Table 1 gives calculated values of mean nearest-neighbour distance and formation energy for 7 crystals that contain hydrogen. The calculations used PBEsol+D3 and were run in GPAW 26.7.0.

| crystal | mean nearest-neighbour distance (Å) | formation energy (eV/atom) |
|---|---|---|
| CaHF (P4/nmm) | 2.33 | -2.2967 |
| SrHF (P4/nmm) | 2.49 | -2.2827 |
| MgHF (P4/nmm) | 2.09 | -1.7962 |
| HgHF (P4/nmm) | 2.23 | -0.4422 |
| Cs2CdPbH6 (Fm-3m) | 2.26 | -0.0417 |
| Al3GaH12 (R-3m) | 1.72 | 0.0482 |
| GaIn3H12 (R-3m) | 1.84 | 0.2738 |

In most cases, a larger mean nearest-neighbour distance goes with a lower formation energy. A counterexample is found in Cs2CdPbH6 and MgHF. With 2.26 Å against 2.09 Å, Cs2CdPbH6 has the larger mean nearest-neighbour distance. With -0.0417 eV/atom against -1.7962 eV/atom, its formation energy is still higher than that of MgHF. At 2.49 Å, the mean nearest-neighbour distance of SrHF is the largest in the set. At 1.72 Å, that of Al3GaH12 is the smallest.